Table of formation energy, mean nearest-neighbour distance and Fermi velocity for crystals that contain tungsten

The values below are formation energy, mean nearest-neighbour distance and Fermi velocity of 7 crystals that contain tungsten, computed with PBE as implemented in GPAW.

| crystal | structure | formation energy (eV/atom) | mean nearest-neighbour distance (Å) | mean Fermi velocity (×10⁵ m/s) |
|---|---|---|---|---|
| W2SiN | P4/mmm | 0.882 | 2.361 | 4.244 |
| TaWB2 | R-3m | -0.433 | 2.253 | 5.075 |
| WMoC2 | P-6m2 | -0.206 | 2.201 | 5.252 |
| TiWN2 | P4/mmm | -0.759 | 2.147 | 6.203 |
| TaWCN | R3m | -0.332 | 2.151 | 6.540 |
| WB | Cmcm | -0.365 | 2.099 | 6.559 |
| WMo2 | CdI2 type | -0.003 | 2.740 | 7.348 |

Of all entries, W2SiN has the highest formation energy, 0.882 eV/atom, and TiWN2 the lowest, -0.759 eV/atom. In this table, mean nearest-neighbour distance and formation energy tend to rise together. The tendency does not hold for TaWB2 and TaWCN. With 2.253 Å against 2.151 Å, TaWB2 leads in mean nearest-neighbour distance, while its formation energy of -0.433 eV/atom is lower than the -0.332 eV/atom of TaWCN.